### The band gap, effective hole mass and effective electron mass of crystals of four elements from calculation

The following table reports calculated values of the band gap, effective hole mass and effective electron mass for 14 crystals of four elements, obtained at the PBEsol level in PySCF. The geometries entering these calculations stem from an earlier relaxation with PBE. Mean atomic masses are included for reference and follow from the formulas rather than from any calculation.

```
crystal	structure	mean atomic mass (u)	band gap (eV)	hole mass (mₑ)	electron mass (mₑ)
Ca2CdHgS4	P3m1	65.17	0.8	0.33	0.1
Cs2KScH6	Fm-3m	35.59	2.6	1.03	0.7
HfTiPb2O6	R3m	73.68	2.6	0.63	1.3
ZrHfGe2O8	Cmm2	45.25	2.2	1.92	0.4
La2Te2BrCl	Pmc2_1	108.06	0.6	0.56	0.5
ZrHfSn2O8	Cmm2	52.93	2.3	1.77	0.4
Sc2Al3In3N8	Cmm2	39.21	1.5	0.78	0.2
GeSn2Te2Se	P3m1	107.37	0.4	0.17	0.4
Ge3SnTe2S2	Pm	81.99	0.5	0.32	0.2
Al4SbAsP2	Pmm2	45.82	0.5	0.35	0.3
La2Te2BrCl	P2_1/c	108.06	0.6	0.55	0.5
Al4SbAsP2	Amm2	45.82	0.4	0.25	0.3
Zn2CdHgS4	P3m1	71.50	0.5	0.26	0.1
HfSi2SnO8	I-4m2	40.11	2.4	2.23	0.4
```

At one end of the range of effective hole masses stands HfSi2SnO8 with 2.23 mₑ, at the other GeSn2Te2Se with 0.17 mₑ. In most of these crystals a larger band gap is matched by a larger effective hole mass, although this holds as a tendency rather than a rule.

One pair that goes against it is HfTiPb2O6 and ZrHfGe2O8. Although HfTiPb2O6 has the larger band gap, 2.6 eV compared with 2.2 eV, its effective hole mass of 0.63 mₑ is smaller than the 1.92 mₑ of ZrHfGe2O8. A mean effective hole mass of 1.64 mₑ is found for the 4 crystals that contain hafnium, whereas the others reach an average of 0.46 mₑ.

Calculations with PBEsol usually underestimate band gaps relative to measurement. Some of the crystals considered here exist only on paper, and calculations of this kind do not reveal whether all of them can be made.